## Calculated mean nearest-neighbour distance and static permittivity of crystals that contain gallium

For this screening we calculated the mean nearest-neighbour distance and static permittivity of 13 crystals that contain gallium using r2SCAN as implemented in the unnamed plane-wave code, and the results are collected in the table.

```
crystal     structure  mean nearest-neighbour distance (Å)  static relative permittivity
AlGaInB5N8         Pm                               1.6207                         12.17
Ga2O3            C2/m                               1.8621                         10.94
GaAl3N4            Pm                               1.8935                          8.55
Al5Ga3N8           Pm                               1.8977                          8.75
Al2GaN3        P6_3mc                               1.9010                          8.69
ZnGa2O4        spinel                               1.9760                         10.54
GaBP2              Cm                               2.0737                         10.63
Ga2BP3         Cmc2_1                               2.1069                         11.04
YSc3GaN5          R3m                               2.2481                         52.39
AlGaIn2P4          Cm                               2.4123                         11.57
Ga4Te2Se3S         Cm                               2.4140                          8.72
ZnAlGaSe4         I-4                               2.4150                          8.99
Mg2GaCuSe4      I-42m                               2.4648                          8.53
```

YSc3GaN5 stands out with the highest static permittivity in the table (52.39), and Mg2GaCuSe4 has the lowest static permittivity (8.53). There is no clear link between the mean nearest-neighbour distance and the static permittivity in these results.